A look at the entropy at 298 K, heat capacity at 300 K and bulk modulus of crystals that contain hydrogen

For this comparison I took 7 crystals that contain hydrogen and calculated their entropy at 298 K, heat capacity at 300 K and bulk modulus with PBEsol, using Quantum ESPRESSO. I include the mean atomic mass for reference. It depends only on the formula.

| crystal | structure | entropy at 298 K (J/(K·mol of atoms)) | mean atomic mass (u) | isobaric heat capacity at 300 K (J/(K·mol of atoms)) | bulk modulus (GPa) |
|---|---|---|---|---|---|
| NiH | rock salt | 16.5 | 29.9 | 17.1 | 226.1 |
| Hf3TiH8 | I4/mmm | 12.5 | 49.3 | 9.8 | 153.1 |
| ZrH2 | I4/mmm | 11.2 | 31.1 | 9.9 | 141.2 |
| HfTi3H8 | I4/mmm | 10.1 | 27.5 | 9.5 | 150.5 |
| HfH2 | I4/mmm | 13.6 | 60.2 | 9.9 | 156.9 |
| K4HCl3 | Pm-3m | 38.9 | 33.0 | 25.0 | 18.5 |
| TiH2 | I4/mmm | 8.9 | 16.6 | 9.3 | 151.5 |

Crystals with a higher entropy at 298 K mostly turn out to have a higher heat capacity at 300 K as well. The rule does not hold for Hf3TiH8 compared with ZrH2. Its entropy at 298 K is higher (12.5 J/(K·mol of atoms) versus 11.2 J/(K·mol of atoms)), but its heat capacity at 300 K is lower (9.8 J/(K·mol of atoms) versus 9.9 J/(K·mol of atoms)). Of all the crystals in the table, K4HCl3 has the highest heat capacity at 300 K, 25.0 J/(K·mol of atoms). The lowest heat capacity at 300 K, 9.3 J/(K·mol of atoms), belongs to TiH2. If I separate the 3 crystals that contain titanium from the others, their mean heat capacity at 300 K comes to 9.5 J/(K·mol of atoms), compared with 15.5 J/(K·mol of atoms).